**Calculated densities of states near the Fermi level for crystals of two elements**

What follows is a table of densities of states near the Fermi level for 6 crystals of two elements, computed with LDA in GPAW 26.7.0. For the crystal structures, a relaxation with another method, PBEsol, was done first. The mean atomic mass is fixed by the formula, so it is not something the calculations produced.

```
crystal,structure,DOS within 0.2 eV of the Fermi level (states/eV per atom),mean atomic mass (u)
Al2Cu,I4/mcm,0.338,39.2
Si2Sn,I4/mmm,0.483,58.3
Al3Pd2,P-3m1,0.232,58.8
GaSb,P4/mmm,0.462,95.7
ZnPd3,Cmmm,0.841,96.2
FeSb2,Pnnm,0.486,99.8
```

The mean atomic mass and the density of states near the Fermi level mostly move together in this table, with a higher mean atomic mass usually meaning a higher density of states near the Fermi level. An example that does not fit is Al3Pd2, whose mean atomic mass of 58.8 u is higher than the 39.2 u of Al2Cu, while its density of states near the Fermi level, at 0.232 states/eV per atom, is lower than the 0.338 states/eV per atom of Al2Cu. Of the crystals in the table, ZnPd3 has the highest density of states near the Fermi level (0.841 states/eV per atom) and Al3Pd2 the lowest density of states near the Fermi level (0.232 states/eV per atom).